For 10 films that contain aluminium, the surface energy and work function given below were obtained from LDA calculations carried out in Quantum ESPRESSO.

| crystal | crystal structure | film | surface energy (J/m²) | work function (eV) |
|---|---|---|---|---|
| ScAlN2(10-10) | R-3m | 5.2 Å | 3.16 | 4.3 |
| Al2CoRu(100) | P2_1 | 9.3 Å | 3.14 | 4.7 |
| AlRu(110) | CsCl type | 6.3 Å | 2.62 | 5.0 |
| TaAl2Ni(100) | I-4m2 | 3.7 Å | 1.96 | 4.2 |
| Al2CuRu(110) | P4/mmm | 6.4 Å | 1.94 | 5.0 |
| AlNi(110) | CsCl type | 10.0 Å | 1.88 | 5.0 |
| Al3NiPd(11-20) | P3m1 | 6.1 Å | 1.76 | 4.8 |
| ZnAl4Pt(100) | I422 | 12.3 Å | 1.32 | 4.4 |
| Al3Co(111) | Cu3Au type | 10.8 Å | 0.99 | 4.5 |
| SrAlAg2Sb(100) | I4mm | 8.9 Å | 0.95 | 3.8 |

The surface energy shows no systematic dependence on the work function for these crystals. Separating the 3 crystals that contain ruthenium from the others gives mean work functions of 4.9 eV and 4.4 eV, respectively.